Using VASP with rev-vdW-DF2, the formation energy, lattice parameter a and effective electron mass were calculated for 6 crystals of space group P3m1 that contain tellurium. The table shows the results.

```
crystal     formation energy (eV/atom)  a (Å)  electron mass (mₑ)
WMoTe2SeS                       −0.433  3.383                 0.5
Ga2TeSe                         −0.419  3.963                 0.1
Y2GeSb2Te7                      −0.651  4.298                 0.4
W2TeSe3                         −0.404  3.359                 0.5
WMo3Te2Se6                      −0.523  3.359                 0.6
AlGaIn2Te4                      −0.309  4.213                 0.3
```

A larger lattice parameter a mostly goes with a smaller effective electron mass in this table. The tendency does not hold for Y2GeSb2Te7 and Ga2TeSe: Y2GeSb2Te7 has the larger lattice parameter a, 4.298 Å against 3.963 Å, but a larger effective electron mass, 0.4 mₑ against 0.1 mₑ. Splitting the table, the 3 crystals that contain tungsten give a mean lattice parameter a of 3.367 Å and the remaining ones 4.158 Å.